**Crystals of space group P31m: bulk modulus, shear modulus, density and effective hole mass**

The table lists 6 crystals of space group P31m with their bulk modulus, shear modulus, density and effective hole mass, calculated with PBEsol in GPAW.

| crystal | bulk modulus (GPa) | shear modulus (GPa) | density (g/cm³) | hole mass (mₑ) |
|---|---|---|---|---|
| Al3Ga2BAs6 | 78.7 | 45 | 4.453 | 0.18 |
| Al3GaB2As6 | 85.4 | 52 | 4.412 | 0.23 |
| Al6SbAs3P2 | 73.3 | 38 | 3.435 | 0.32 |
| Zn6TeS5 | 73.0 | 32 | 4.601 | 0.39 |
| Si5GeSn3C9 | 181.2 | 131 | 5.067 | 0.47 |
| Al2GaAg3S6 | 86.2 | 33 | 4.889 | 0.63 |

A tendency is seen for the effective hole mass to be larger in crystals whose density is higher. Al3Ga2BAs6 and Al6SbAs3P2 run against this. Al3Ga2BAs6 has the higher density (4.453 g/cm³ against 3.435 g/cm³), but its effective hole mass, 0.18 mₑ, is smaller than the 0.32 mₑ of Al6SbAs3P2.

A mean density of 4.100 g/cm³ is found for the 3 crystals that contain arsenic, against 4.852 g/cm³ for the rest. Of all entries, the density is highest for Si5GeSn3C9, at 5.067 g/cm³, and lowest for Al6SbAs3P2, at 3.435 g/cm³.